Here is what I got for 19 crystals that contain lithium. The table lists their elastic constant C44, elastic constant C11, linear thermal expansion coefficient at 300 K and minimum optical phonon frequency, all calculated with PBEsol in VASP.

```
crystal      structure  C44 (GPa)  C11 (GPa)  linear thermal expansion at 300 K (×10⁻⁶/K)  min. optical phonon at Γ (cm⁻¹)
Li3Ga2            R-3m         31      112.9                                        27.30                           131.26
Li2CuSn          F-43m         59       82.7                                        21.75                           142.97
LiNbO3             R-3         22      219.8                                        19.86                           169.46
LiHgP     half-Heusler         41       98.9                                        17.93                           161.55
BaLiAs           P-6m2         18       78.2                                        17.34                            78.59
LiBeP           P4/nmm         43      180.3                                        17.08                           196.47
Li2CuP        P6_3/mmc         34      182.5                                        16.37                            69.14
LiZnPtSn         F-43m         60      121.4                                        15.73                           120.85
Li2GaPt          F-43m         67      111.9                                        15.63                           154.78
LiGa2Pt        Heusler         72      136.4                                        15.31                           136.00
LiInO2        I4_1/amd         70      214.7                                        15.31                           125.79
LiZnP     half-Heusler         60      135.4                                        14.98                           235.60
LiAu3       Cu3Au type         47      161.5                                        14.67                            93.12
BaLiBi        P6_3/mmc         26       66.7                                        14.19                            51.92
LiGaSi    half-Heusler         57      121.5                                        13.93                           277.84
SrLiP         P6_3/mmc         41      109.7                                        13.87                            93.80
LiGa2Ir        Heusler         89      158.3                                        12.81                           149.05
LiAlSi    half-Heusler         60      129.2                                        11.58                           348.72
LiGaTe2          I-42d         18       40.7                                         9.25                            41.82
```

I get the largest linear thermal expansion coefficient at 300 K for Li3Ga2, 27.30 ×10⁻⁶/K, and the smallest linear thermal expansion coefficient at 300 K for LiGaTe2, 9.25 ×10⁻⁶/K. I can't see any clear relation between the linear thermal expansion coefficient at 300 K and the elastic constant C44 in this table. BaLiBi and LiGaSi have nearly the same linear thermal expansion coefficient at 300 K (14.19 ×10⁻⁶/K and 13.93 ×10⁻⁶/K), but their elastic constant C44 differs clearly: 26 GPa against 57 GPa.